Density of states near the Fermi level and density across crystals that contain platinum, computed values

Each of the 9 crystals that contain platinum in the table was calculated with AM05 in Quantum ESPRESSO 7.5, and the columns give the density of states near the Fermi level and density that came out.

```
crystal   structure  DOS within 0.2 eV of the Fermi level (states/eV per atom)  density (g/cm³)
ZnPt3    Cu3Au type                                                        0.8           18.696
CuPt           R-3m                                                        0.4           16.134
PtSn4          Ccce                                                        0.3            9.536
MnPt3    Cu3Au type                                                        0.8           18.449
AgPt3    Cu3Au type                                                        0.9           18.939
VPt3     Cu3Au type                                                        1.1           18.378
FePt3    Cu3Au type                                                        1.1           18.682
TiPtSi2        Pmmm                                                        0.5            8.982
Li2AlPt       F-43m                                                        0.3            7.282
```

The density spans the range from 7.282 g/cm³ for Li2AlPt to 18.939 g/cm³ for AgPt3. Crystals with a higher density of states near the Fermi level tend to have a higher density as well, though this is not a strict rule. Compare VPt3 with ZnPt3. Although VPt3 has a higher density of states near the Fermi level (1.1 states/eV per atom versus 0.8 states/eV per atom), its density is lower (18.378 g/cm³ versus 18.696 g/cm³).